### Table of density of states near the Fermi level and lattice parameter a for crystals of the CsCl type

The table lists density of states near the Fermi level and lattice parameter a for 12 crystals of the CsCl type, all calculated with AM05 in VASP.

| crystal | DOS within 0.2 eV of the Fermi level (states/eV per atom) | a (Å) |
|---|---|---|
| LiAu | 0.2 | 3.0761 |
| TiAl | 1.2 | 3.1554 |
| TiIr | 1.7 | 3.0784 |
| NiCu | 1.6 | 2.7864 |
| GaNi | 0.4 | 2.8702 |
| MgAg | 0.3 | 3.2888 |
| AlRu | 0.8 | 2.9739 |
| ZrNi | 1.1 | 3.1650 |
| CuRu | 1.2 | 2.9109 |
| NbRu | 1.5 | 3.1330 |
| FeNi | 1.6 | 2.8040 |
| TiAu | 1.7 | 3.2136 |

In this set, density of states near the Fermi level and lattice parameter a appeared unrelated.